# Calculated shear modulus, bulk modulus, lattice parameter c and minimum optical phonon frequency for crystals of space group P2_1 that contain antimony

Below are the calculated shear modulus, bulk modulus, lattice parameter c and minimum optical phonon frequency of 6 crystals of space group P2_1 that contain antimony. The calculations used PET-OMat-S as implemented in UPET 0.3.1.

```
crystal    shear modulus (GPa)  bulk modulus (GPa)  c (Å)  min. optical phonon at Γ (cm⁻¹)
MnCrAlSb                 48.55              115.00  4.991                             97.5
Mn2AlSb                  42.01              109.29  4.998                             92.8
Ni2Sb2PCl                31.58               79.65  6.139                             43.9
Pd2Sb2PCl                19.78               74.94  6.387                             38.6
Pd2Sb2PBr                24.09               81.35  6.468                             44.0
Pd2Sb2PI                 24.86               78.15  6.600                             44.3
```

- There is a general tendency for a larger lattice parameter c to go with a lower shear modulus.
- The tendency does not hold for Pd2Sb2PI and Pd2Sb2PCl. Although the lattice parameter c of Pd2Sb2PI is larger (6.600 Å compared with 6.387 Å), its shear modulus of 24.86 GPa is higher than the 19.78 GPa of Pd2Sb2PCl.
- A steady increase in lattice parameter c appears in the series Pd2Sb2PCl 6.387 Å, Pd2Sb2PBr 6.468 Å, Pd2Sb2PI 6.600 Å, in which only one element changes, each time to the next member of its group.